## Work function and density of states near the Fermi level of films that contain aluminium

Using Quantum ESPRESSO 7.5, I obtained the work function and density of states near the Fermi level of 9 films that contain aluminium at the WC level. These calculated values are listed in the table. The structures used here had been relaxed with PBEsol in advance.

| crystal | crystal structure | film | work function (eV) | DOS within 0.2 eV of the Fermi level (states/eV per atom) |
|---|---|---|---|---|
| AlB2(10-11) | P6/mmm | 12.2 Å | 4.53 | 0.1 |
| Al3Cd2B10(11-20) | – | 8 Å, Cd at the surface | 4.37 | 0.2 |
| Al3Rh(111) | Cu3Au type | 11.1 Å | 4.38 | 0.3 |
| AlAu(001) | – | 12 Å, Al at the surface | 4.34 | 0.3 |
| Al3Au4Sn(001) | – | 12 Å, Sn at the surface | 4.32 | 0.4 |
| Al4RuMo(010) | Cmmm | 16.9 Å | 3.84 | 0.6 |
| TaAlNiRu(110) | P4mm | 8.4 Å | 4.50 | 0.7 |
| Y2AlNi2(100) | Immm | 8.3 Å | 3.60 | 0.9 |
| Mn3Al3Ir2(0001) | – | 8 Å, Al at the surface | 4.70 | 0.9 |

The work functions and densities of states near the Fermi level in the table do not vary together in any evident manner.